This table covers 16 crystals of space group C2/m. Its columns give the band gap and volume per atom, computed with PBEsol using the unnamed code. The mean atomic mass is the exception among the columns. It follows from the formula alone.

| crystal | band gap (eV) | volume per atom (Å³) | mean atomic mass (u) |
|---|---|---|---|
| Hf2Ta3 | 0.00 | 19.0 | 180 |
| Mg2C3 | 1.67 | 10.8 | 17 |
| Al2O3 | 4.54 | 9.4 | 20 |
| ScAlGa2O6 | 1.81 | 10.1 | 31 |
| WMo7N8 | 0.00 | 9.8 | 60 |
| Pb2SO5 | 3.11 | 15.6 | 66 |
| La2ScInO6 | 4.20 | 13.5 | 53 |
| Y2ScAlO6 | 4.25 | 11.2 | 35 |
| Ni3Sn4 | 0.00 | 17.5 | 93 |
| Ta6Nb | 0.00 | 17.6 | 168 |
| W5Mo3N8 | 0.00 | 9.9 | 82 |
| Ga2O3 | 2.22 | 10.6 | 37 |
| Pb2TeSe | 0.39 | 30.9 | 155 |
| La2ScAlO6 | 3.97 | 11.9 | 45 |
| Pd3Sn4 | 0.00 | 20.2 | 113 |
| ScAlIn2O6 | 1.61 | 11.0 | 40 |

The volume per atom and the mean atomic mass tend to move together. A larger volume per atom usually comes with a higher mean atomic mass. There can be exceptions. Not every pair follows this. For Y2ScAlO6, the volume per atom is 11.2 Å³, above the 9.8 Å³ of WMo7N8. But the mean atomic mass of Y2ScAlO6 is 35 u, which is lower than the 60 u of WMo7N8. The same thing happens with La2ScAlO6 and W5Mo3N8. La2ScAlO6 has a volume per atom of 11.9 Å³, and W5Mo3N8 has 9.9 Å³. That gives La2ScAlO6 the larger volume per atom. But in mean atomic mass it is 45 u against 82 u, so La2ScAlO6's mean atomic mass is lower. Take Ni3Sn4 and Ta6Nb. The volume per atom barely differs, 17.5 Å³ versus 17.6 Å³. The mean atomic mass does differ, 93 u versus 168 u.